Calculated maximum gap near the Fermi level and maximum shift of a host atom for point defects in crystals that contain oxygen

Here 7 point defects in crystals that contain oxygen appear with their maximum gap near the Fermi level and maximum shift of a host atom, each computed with r2SCAN using VASP.

| crystal | crystal structure | defect | max. gap near the Fermi level (eV) | max. shift of a host atom (Å) |
|---|---|---|---|---|
| Si3GeO8 | Cmmm | Ge-on-Si antisite (site 1 of 2), cell of 24 atoms | 4.697 | 0.08 |
| Al2SiO5 | Pnnm | O vacancy (site 2 of 4), cell of 31 atoms | 4.428 | 0.31 |
| Mg2Al3GaO8 | Cm | Ga-on-Al antisite (site 2 of 3), cell of 28 atoms | 4.050 | 0.07 |
| ScAlIn2O6 | R3 | In-on-Al antisite, cell of 40 atoms | 3.398 | 0.22 |
| Al4GeO8 | C2/m | Al interstitial, cell of 27 atoms | 2.402 | 1.92 |
| HfTiO4 | I-4m2 | Ti vacancy, cell of 29 atoms | 1.906 | 0.82 |
| NiCO3 | R-3c | C interstitial, cell of 41 atoms | 0.760 | 0.64 |

Of all entries, the Ge-on-Si antisite in Si3GeO8 reaches the largest maximum gap near the Fermi level (4.697 eV), while the C interstitial in NiCO3 stays at the smallest (0.760 eV). The maximum shift of a host atom and the maximum gap near the Fermi level largely move in opposite directions. The Al interstitial in Al4GeO8 and the C interstitial in NiCO3 go against this tendency: the Al interstitial in Al4GeO8 has the larger maximum shift of a host atom (1.92 Å against 0.64 Å), yet its maximum gap near the Fermi level is larger (2.402 eV against 0.760 eV).